We used VASP with r2SCAN to calculate the net spin moment per atom, degree of spin polarisation near the Fermi level and density of states near the Fermi level of 20 crystals of space group P-4m2, and the table summarizes what came out. We took structures that had already been relaxed with PBEsol. Unlike the other columns, the mean atomic mass comes straight from the chemical formula and was not calculated.

```
crystal     net moment per atom (μB)  mean atomic mass (u)  degree of spin polarisation (%)  DOS within 0.2 eV of the Fermi level (states/eV per atom)
Mn2Co3Ni3                       1.75                  57.8                               43                                                       0.75
Fe3Co2Ni3                       1.72                  57.7                               59                                                       0.71
MnCo4Ni3                        1.57                  58.3                               57                                                       0.67
Co3Ni3Ru2                       1.31                  69.4                               18                                                       0.71
MnCo2Ni4Pd                      1.31                  64.2                               65                                                       0.81
Fe2Ni3Pt3                       1.28                 109.1                               53                                                       0.57
MnFeNi3Pd3                      1.28                  75.8                               45                                                       0.47
Co3Ni3Cu2                       0.93                  60.0                               70                                                       0.93
MnCoCu3Pd3                      0.87                  78.0                               71                                                       1.04
CdCoO2                          0.76                  50.8                               81                                                       0.17
CoNi3PdPt3                      0.75                 115.8                               65                                                       0.89
CrFeN2                          0.51                  34.0                                9                                                       0.47
VAlN2                           0.50                  26.5                               99                                                       0.27
RbCrCuN2                        0.40                  45.8                              100                                                       0.30
TiMoS4                          0.33                  45.3                               93                                                       0.18
NbVO4                           0.33                  34.6                               72                                                       0.08
NaVCuN2                         0.20                  33.1                               91                                                       0.23
KVCuN2                          0.20                  36.3                               96                                                       0.25
RbVCuN2                         0.20                  45.6                               98                                                       0.26
AlRuN2                          0.16                  39.0                               68                                                       0.58
```

On the whole, crystals with a higher degree of spin polarisation near the Fermi level tend to have a smaller net spin moment per atom, although the trend is not without exceptions. A counterexample is MnCo2Ni4Pd, whose degree of spin polarisation near the Fermi level (65 %) is higher than that of CrFeN2 (9 %) but whose net spin moment per atom (1.31 μB) is larger than the value for CrFeN2 (0.51 μB). The 9 crystals that contain nickel have a mean net spin moment per atom of 1.32 μB, compared with 0.41 μB for the others.